## Calculated values of minimum optical phonon frequency and density for crystals that contain titanium

The table lists the minimum optical phonon frequency and density of 20 crystals that contain titanium, calculated with PBEsol in the unnamed code.

\begin{tabular}{lrrr}
\hline
crystal & structure & min. optical phonon at Γ (cm⁻¹) & density (g/cm³) \\
\hline
TiTaIr2 & P4/mmm & 90 & 16.87 \\
TiTaC2 & Pmmn & 132 & 10.04 \\
HfTiGe & P4/nmm & 98 & 9.31 \\
HfTiPb2O6 & P4mm & 40 & 9.15 \\
TiCo2Mo & Cmmm & 77 & 8.69 \\
TiAlRu2 & P4/mmm & 158 & 8.41 \\
TiGa2Ag & I-4m2 & 98 & 7.71 \\
Ti2VGe6 & C222 & 100 & 7.15 \\
TiInN2 & P4/mmm & 51 & 7.14 \\
SrTi2PbO6 & P4/mmm & -125 & 6.78 \\
Ti3NbN4 & Cmmm & 162 & 6.32 \\
Ti5Cu3 & P4/mmm & 85 & 6.11 \\
Ti2VWO8 & Cmmm & 110 & 6.05 \\
BaSrTi2O6 & R3m & 82 & 5.65 \\
BaTiAl2O6 & R32 & -322 & 5.22 \\
Ti3SiCN3 & P4mm & -280 & 5.13 \\
ZrTiSi & R3m & 212 & 4.88 \\
TiP2 & P6/mmm & -53 & 4.34 \\
Sc2TiSnO7 & Cm & 81 & 4.07 \\
KTiS2 & P-3m1 & 112 & 3.15 \\
\hline
\end{tabular}

Across these crystals, the density does not follow the minimum optical phonon frequency in any clear way. The highest minimum optical phonon frequency in the set belongs to ZrTiSi, at 212 cm⁻¹, while BaTiAl2O6 has the lowest minimum optical phonon frequency, at −322 cm⁻¹.

Negative entries in the table denote imaginary phonon frequencies, which indicate that the structure is not stable in this form.